With MACE-MPA-0 in MACE, the mean nearest-neighbour distance and elastic constant C12 were calculated for 15 crystals of two elements. The results are listed in the table.

```
crystal	structure	mean nearest-neighbour distance (Å)	C12 (GPa)
CaHg	CsCl type	3.294	21.02
NaSb	P4/mmm	3.292	24.89
La3Pb	Cu3Au type	3.589	29.59
BaO	rock salt	2.795	38.85
NiBi4	P4/nbm	2.877	41.65
NaC	I4_1/acd	1.936	46.93
ScAl2	cubic Laves	2.841	50.74
AuBi4	P4/nbm	3.061	51.40
ScAl	CsCl type	2.940	66.50
Sn3N4	P31c	2.046	85.60
Ti3Ta	Fm-3m	2.816	116.54
InPd5	P-62m	2.829	124.18
SnC7	P-43m	1.683	163.82
Ta3Mo5	Im-3m	2.782	180.68
NiRu2	P-62m	2.605	209.44
```

Of all entries, the elastic constant C12 of NiRu2 is highest (209.44 GPa). That of CaHg is lowest (21.02 GPa). A tendency is seen between mean nearest-neighbour distance and elastic constant C12. Where the mean nearest-neighbour distance is larger, the elastic constant C12 is mostly lower. One exception is InPd5 compared with NaC: InPd5 has the larger mean nearest-neighbour distance of the two (2.829 Å against 1.936 Å), yet its elastic constant C12 is higher (124.18 GPa against 46.93 GPa). Compare NiBi4 and InPd5. Their mean nearest-neighbour distance is close (2.877 Å, 2.829 Å). Their elastic constant C12 clearly differs (41.65 GPa, 124.18 GPa).